This table gives the volume per atom, density and formation energy of 11 crystals of two elements. The figures were calculated, using SevenNet-0 within SevenNet 0.13.0.

```
crystal  structure  volume per atom (Å³)  density (g/cm³)  formation energy (eV/atom)
GaSn     CsCl type                  23.9              6.6                       0.040
NiCu            C2                  11.3              9.0                       0.021
MgSc     CsCl type                  23.3              2.5                      -0.063
CrBe12      I4/mmm                   8.2              2.5                      -0.076
TiW3          Cmmm                  16.2             15.3                      -0.093
Mg3Bi2       P-3m1                  29.1              5.6                      -0.181
VFe      CsCl type                  12.0              7.4                      -0.197
NiSi         P2_13                  11.5              6.3                      -0.452
AlCo            Cm                  12.2              5.9                      -0.470
TaPd3     P6_3/mmc                  15.6             13.3                      -0.487
NbO2        rutile                  12.2              5.7                      -2.449
```

For the volume per atom, the extremes are Mg3Bi2 (29.1 Å³) and CrBe12 (8.2 Å³), the former being the largest and the latter the smallest. We find no clear pattern linking the volume per atom to the formation energy in this set.